# Table of maximum zone-centre phonon frequency without LO shift and density for crystals of space group P3m1

I ran PET-OMAD-S calculations in UPET on 12 crystals of space group P3m1 to get their maximum zone-centre phonon frequency without LO shift and density. The table gives the results. The mean atomic mass is determined by the formula and is not a computed result. I cannot tell from these calculations whether every one of these crystals can be made. Some are known only on paper.

```json
[
  {"crystal": "AlGaBi2", "mean atomic mass (u)": 128.7, "max. phonon at Γ, no LO shift (cm⁻¹)": 272, "density (g/cm³)": 6.7},
  {"crystal": "HgPd5", "mean atomic mass (u)": 122.1, "max. phonon at Γ, no LO shift (cm⁻¹)": 228, "density (g/cm³)": 13.2},
  {"crystal": "Ge5Sn7", "mean atomic mass (u)": 99.5, "max. phonon at Γ, no LO shift (cm⁻¹)": 242, "density (g/cm³)": 5.6},
  {"crystal": "Ta2VMoC2", "mean atomic mass (u)": 88.8, "max. phonon at Γ, no LO shift (cm⁻¹)": 686, "density (g/cm³)": 11.8},
  {"crystal": "TaNbWC3", "mean atomic mass (u)": 82.3, "max. phonon at Γ, no LO shift (cm⁻¹)": 690, "density (g/cm³)": 12.7},
  {"crystal": "MgZnBeTe3", "mean atomic mass (u)": 80.2, "max. phonon at Γ, no LO shift (cm⁻¹)": 466, "density (g/cm³)": 4.8},
  {"crystal": "Al3Ga3Sb5N", "mean atomic mass (u)": 76.1, "max. phonon at Γ, no LO shift (cm⁻¹)": 703, "density (g/cm³)": 4.9},
  {"crystal": "InAgS2", "mean atomic mass (u)": 71.7, "max. phonon at Γ, no LO shift (cm⁻¹)": 331, "density (g/cm³)": 4.9},
  {"crystal": "Si5Sn3", "mean atomic mass (u)": 62.1, "max. phonon at Γ, no LO shift (cm⁻¹)": 436, "density (g/cm³)": 4.2},
  {"crystal": "GaBSbN3", "mean atomic mass (u)": 40.7, "max. phonon at Γ, no LO shift (cm⁻¹)": 957, "density (g/cm³)": 6.2},
  {"crystal": "TiZnN2", "mean atomic mass (u)": 35.3, "max. phonon at Γ, no LO shift (cm⁻¹)": 700, "density (g/cm³)": 5.6},
  {"crystal": "Si3C", "mean atomic mass (u)": 24.1, "max. phonon at Γ, no LO shift (cm⁻¹)": 698, "density (g/cm³)": 2.8}
]
```

Crystals with a higher maximum zone-centre phonon frequency without LO shift mostly have a lower mean atomic mass, though not without exceptions. An exception I find is Ta2VMoC2, whose maximum zone-centre phonon frequency without LO shift (686 cm⁻¹) is higher than that of InAgS2 (331 cm⁻¹) while its mean atomic mass (88.8 u) is higher than that of InAgS2 (71.7 u).